The table below lists the formation energy and minimum optical phonon frequency of 11 crystals that contain vanadium, calculated with MACE-MPA-0 in MACE 0.3.16.

```
crystal     structure  formation energy (eV/atom)  min. optical phonon at Γ (cm⁻¹)
HfTi3V2N6        Pmm2                      −1.521                            −40.0
VFe2Sn           Ama2                       0.037                             32.5
VGaGeC           P3m1                       0.217                             35.0
V4InAuSe8       F-43m                      −0.582                             37.5
V2InN        P6_3/mmc                      −0.621                             40.7
Hf2TiVN4         P2/m                      −1.588                             70.9
ScVSi2           Pmma                      −0.438                             71.3
Ta5VN3             Cm                      −0.881                             91.9
VRu3       Cu3Au type                      −0.072                             93.4
Hf4VCr2N7        C2/m                      −1.306                            100.1
VCoCu            I4mm                      −0.009                            160.5
```

Of the crystals in the table, VGaGeC has the highest formation energy (0.217 eV/atom) and Hf2TiVN4 the lowest (−1.588 eV/atom). Comparing the minimum optical phonon frequency with the formation energy across the table reveals no clear pattern. Averaged over the 3 crystals that contain hafnium, the formation energy is −1.472 eV/atom. For the others the average is −0.294 eV/atom. With values of 70.9 cm⁻¹ and 71.3 cm⁻¹, Hf2TiVN4 and ScVSi2 hardly differ in minimum optical phonon frequency. Their formation energy, however, is −1.588 eV/atom and −0.438 eV/atom respectively. In the table of phonon frequencies, a negative entry stands for an imaginary frequency, and any such entry means the structure is not stable as given.